## Results for crystals of the NiAs type: lattice parameter c and volume per atom

Calculated values of lattice parameter c and volume per atom follow for 11 crystals of the NiAs type. Method: PET-MAD-S 1.6. Program: UPET.

\begin{tabular}{lrr}
\hline
crystal & c (Å) & volume per atom (Å³) \\
\hline
GaSe & 6.686 & 20.7 \\
GaSn & 5.835 & 24.1 \\
PdGe & 5.478 & 17.0 \\
CdRh & 4.945 & 19.8 \\
PdSn & 5.599 & 20.2 \\
ZnAu & 5.563 & 18.3 \\
BAs & 5.422 & 12.1 \\
NiSn & 5.064 & 17.0 \\
GaN & 5.040 & 9.7 \\
InSb & 7.225 & 28.6 \\
PtSn & 5.479 & 20.3 \\
\hline
\end{tabular}

The volume per atom ranges from 9.7 Å³ for GaN to 28.6 Å³ for InSb. The trend is positive. Crystals whose volume per atom is larger usually show a larger lattice parameter c. CdRh and BAs do not fit. With 19.8 Å³ against 12.1 Å³, CdRh has the larger volume per atom. Its lattice parameter c, 4.945 Å, is nonetheless smaller than that of BAs, 5.422 Å. Going down the group, with all else fixed, the volume per atom grows steadily: NiSn 17.0 Å³, PdSn 20.2 Å³, PtSn 20.3 Å³.